For 11 crystals that contain lithium, the formation energy and band gap were determined by calculation. The method was LAK and the code was VASP. The mean atomic mass is not a calculated quantity but follows directly from the chemical formula.

| crystal | structure | formation energy (eV/atom) | mean atomic mass (u) | band gap (eV) |
|---|---|---|---|---|
| LiZn | CsCl type | -0.1406 | 36.16 | 0.00 |
| LiZr2InNi | Cmmm | -0.2079 | 72.58 | 0.00 |
| Li3In2 | R-3m | -0.3399 | 50.09 | 0.00 |
| Li5MoAs2N | P4/mmm | -0.4859 | 32.72 | 0.00 |
| LiZnAs | half-Heusler | -0.5890 | 49.08 | 1.53 |
| LiSrH3 | cubic perovskite | -0.6107 | 19.52 | 2.65 |
| LiMgN | half-Heusler | -0.7577 | 15.08 | 3.32 |
| LiBS2 | I-42d | -0.9688 | 20.47 | 3.18 |
| Li4I3Br | Pm-3m | -1.5384 | 61.05 | 5.08 |
| LiV4BiO12 | P-1 | -2.4269 | 33.98 | 1.97 |
| LiNbO3 | R-3 | -2.7382 | 29.57 | 4.23 |

In broad terms, the band gap tends to be smaller where the formation energy is higher. Comparing LiMgN with LiV4BiO12 illustrates a departure from the trend. With a formation energy of -0.7577 eV/atom against -2.4269 eV/atom, LiMgN might be expected to follow the pattern, yet its band gap of 3.32 eV is larger than the 1.97 eV found for LiV4BiO12. Of the crystals considered, LiZn has the highest formation energy, at -0.1406 eV/atom, whereas LiNbO3 has the lowest, at -2.7382 eV/atom.